# Table of net spin moment per atom, degree of spin polarisation near the Fermi level and Fermi velocity for crystals of two elements

We calculated the net spin moment per atom, degree of spin polarisation near the Fermi level and Fermi velocity of 9 crystals of two elements with LDA, using GPAW 26.7.0. The results are listed below. Before the calculations, each structure was relaxed using rev-vdW-DF2.

| crystal | net moment per atom (μB) | degree of spin polarisation (%) | mean Fermi velocity (×10⁵ m/s) |
|---|---|---|---|
| FeSe (zinc blende) | 0.2 | 2.60 | 3.6 |
| CrTe2 (P-3m1) | 0.8 | 53.05 | 4.9 |
| CuBr2 (CdI2 type) | 0.3 | 55.11 | 1.7 |
| CrSe2 (CdI2 type) | 0.7 | 75.18 | 3.4 |
| CuCl2 (R-3m) | 0.3 | 77.16 | 1.5 |
| CrS2 (CdI2 type) | 0.7 | 83.71 | 2.4 |
| FeI2 (P-3m1) | 1.3 | 97.79 | 0.9 |
| FeBr2 (P-3m1) | 1.3 | 100.00 | 1.1 |
| FeCl2 (R-3m) | 1.3 | 100.00 | 1.4 |

The Fermi velocity is highest for CrTe2, at 4.9 ×10⁵ m/s, and lowest for FeI2, at 0.9 ×10⁵ m/s. There is a tendency for the degree of spin polarisation near the Fermi level to be lower when the Fermi velocity is higher. FeCl2 and FeI2 go against this tendency. FeCl2 has the higher Fermi velocity (1.4 ×10⁵ m/s against 0.9 ×10⁵ m/s), yet its degree of spin polarisation near the Fermi level is higher: 100.00 % against 97.79 %. Averaged over the 3 crystals that contain chromium, the Fermi velocity is 3.6 ×10⁵ m/s. For the rest it is 1.7 ×10⁵ m/s.